For 7 crystals of space group C2/m, the density of states near the Fermi level and maximum atomic spin moment have been calculated with LAK, using VASP 6.6.1. The results are collected in the table below. Prior to these calculations, the crystal structures had been relaxed with PBEsol. Unlike the other columns, the mean atomic mass was not calculated but derived from the formula.

```
crystal,DOS within 0.2 eV of the Fermi level (states/eV per atom),max. spin moment of an atom (μB),mean atomic mass (u)
Ni2PdPt,0.418,1.056,104.72
CoCu,0.560,1.909,61.24
V2TeSe,0.304,2.406,77.11
Fe3Se4,0.440,2.437,69.06
FeNi3,0.824,3.038,57.98
Fe2PdPt,0.697,3.165,103.30
FePd3,0.692,3.427,93.78
```

In general, the larger the maximum atomic spin moment, the higher the density of states near the Fermi level, with some exceptions. FePd3 and FeNi3 form an exception: the larger maximum atomic spin moment belongs to FePd3 (3.427 μB, compared with 3.038 μB), whereas its density of states near the Fermi level (0.692 states/eV per atom) is lower than that of FeNi3 (0.824 states/eV per atom). A distinction can be drawn between the 4 crystals that contain iron, with a mean maximum atomic spin moment of 3.017 μB, and the rest, with 1.790 μB.